**Calculated maximum shift of a host atom, defect formation energy and outward shift of the neighbours for point defects in crystals that contain gallium**

We calculate the maximum shift of a host atom, defect formation energy and outward shift of the neighbours of 11 point defects in crystals that contain gallium with PBEsol in VASP 6.6.1 and collect the values in the table below.

```json
[
  {"crystal": "GaB2As3", "crystal structure": "P3m1", "defect": "B-on-As antisite (site 5 of 6), cell of 36 atoms", "max. shift of a host atom (Å)": 0.578, "defect formation energy (eV)": 1.622, "mean outward shift of neighbours (Å)": -0.33},
  {"crystal": "Ga2In3As5", "crystal structure": "R3m", "defect": "Ga-on-In antisite (site 2 of 3), cell of 30 atoms", "max. shift of a host atom (Å)": 0.164, "defect formation energy (eV)": -0.268, "mean outward shift of neighbours (Å)": -0.13},
  {"crystal": "GaInSbAs", "crystal structure": "Pmm2", "defect": "As-on-Sb antisite, cell of 32 atoms", "max. shift of a host atom (Å)": 0.135, "defect formation energy (eV)": -0.340, "mean outward shift of neighbours (Å)": -0.13},
  {"crystal": "AlGaInSb3", "crystal structure": "Cm", "defect": "Ga-on-In antisite (site 2 of 2), cell of 24 atoms", "max. shift of a host atom (Å)": 0.134, "defect formation energy (eV)": -0.089, "mean outward shift of neighbours (Å)": -0.12},
  {"crystal": "GaSb3Te2Se4", "crystal structure": "–", "defect": "Sb vacancy (site 1 of 3), sheet, cell of 19 atoms", "max. shift of a host atom (Å)": 0.216, "defect formation energy (eV)": 1.957, "mean outward shift of neighbours (Å)": -0.08},
  {"crystal": "GaAlN2", "crystal structure": "P4/mmm", "defect": "N vacancy (next to 2 Al and 4 Ga), +0.8% biaxial strain in the (001) plane, cell of 31 atoms", "max. shift of a host atom (Å)": 0.102, "defect formation energy (eV)": 3.663, "mean outward shift of neighbours (Å)": 0.01},
  {"crystal": "GaIn4Sb3As2", "crystal structure": "R3m", "defect": "In-on-As antisite (site 2 of 2), cell of 30 atoms", "max. shift of a host atom (Å)": 0.098, "defect formation energy (eV)": 1.577, "mean outward shift of neighbours (Å)": 0.08},
  {"crystal": "AlGaInAs3", "crystal structure": "Pm", "defect": "As-on-Ga antisite (site 2 of 2), cell of 24 atoms", "max. shift of a host atom (Å)": 0.112, "defect formation energy (eV)": 1.916, "mean outward shift of neighbours (Å)": 0.11},
  {"crystal": "Ga5Sb2As3", "crystal structure": "Cm", "defect": "Sb-on-As antisite (site 1 of 3), cell of 30 atoms", "max. shift of a host atom (Å)": 0.152, "defect formation energy (eV)": 0.423, "mean outward shift of neighbours (Å)": 0.13},
  {"crystal": "GaAlP2", "crystal structure": "P3m1", "defect": "Al-on-P antisite (site 4 of 6), cell of 36 atoms", "max. shift of a host atom (Å)": 0.165, "defect formation energy (eV)": 3.960, "mean outward shift of neighbours (Å)": 0.15},
  {"crystal": "ZnGa4CdO8", "crystal structure": "F-43m", "defect": "Cd-on-Ga antisite, cell of 28 atoms", "max. shift of a host atom (Å)": 0.232, "defect formation energy (eV)": 4.143, "mean outward shift of neighbours (Å)": 0.18}
]
```

The table shows a tendency for the outward shift of the neighbours to increase with the defect formation energy. Compare the Sb vacancy in GaSb3Te2Se4 with the Sb-on-As antisite in Ga5Sb2As3: the Sb vacancy in GaSb3Te2Se4 has the higher defect formation energy (1.957 eV versus 0.423 eV) but the smaller outward shift of the neighbours (-0.08 Å versus 0.13 Å). The Cd-on-Ga antisite in ZnGa4CdO8 has the highest defect formation energy in the table, 4.143 eV, and the As-on-Sb antisite in GaInSbAs the lowest, -0.340 eV. Averaged over the 5 crystals that contain indium, the defect formation energy is 0.559 eV. The remaining crystals average 2.628 eV.

The defect energies are for neutral defects, with atoms exchanged with the pure elements.